### Values of mean nearest-neighbour distance and surface energy for films with (010) faces that contain nitrogen

The 12 films with (010) faces that contain nitrogen below are listed with their mean nearest-neighbour distance and surface energy, computed by PET-OMAD-S in UPET.

```
crystal          crystal structure    film  mean nearest-neighbour distance (Å)  surface energy (J/m²)
Os2P2NCl(010)                   Pc  11.2 Å                               2.0456                  0.441
GeSnN2(010)                   Ima2   7.7 Å                               1.9062                  1.117
Al2RuN3(010)                  Pmmn   4.2 Å                               1.9986                  1.218
YAl3N4(010)                     Cm   8.2 Å                               1.8904                  1.295
Nb2CN(010)                    Pmmn   4.4 Å                               2.1247                  1.393
Hf4NbC3N2(010)                Imm2   4.5 Å                               2.1393                  1.735
Sc2AlIn3N6(010)               C2/m  14.4 Å                               2.1423                  1.869
YScIn2N4(010)                 C2/m   6.7 Å                               2.1530                  1.940
YSc2AlN4(010)                 C2/m   6.4 Å                               2.0060                  2.164
Si2GeN4(010)                P2_1/m   4.5 Å                               1.6970                  2.660
TaNb2N3(010)                    Cm   5.9 Å                               2.0873                  2.870
HfTi3N4(010)                  C2/m   6.1 Å                               2.0088                  3.001
```

The surface energy does not follow the mean nearest-neighbour distance in any consistent way here. Al2RuN3(010) (mean nearest-neighbour distance 1.9986 Å) and HfTi3N4(010) (mean nearest-neighbour distance 2.0088 Å) are nearly equal in mean nearest-neighbour distance but not in surface energy, which is 1.218 J/m² for Al2RuN3(010) and 3.001 J/m² for HfTi3N4(010). Extremes of mean nearest-neighbour distance: maximum 2.1530 Å (YScIn2N4(010)), minimum 1.6970 Å (Si2GeN4(010)).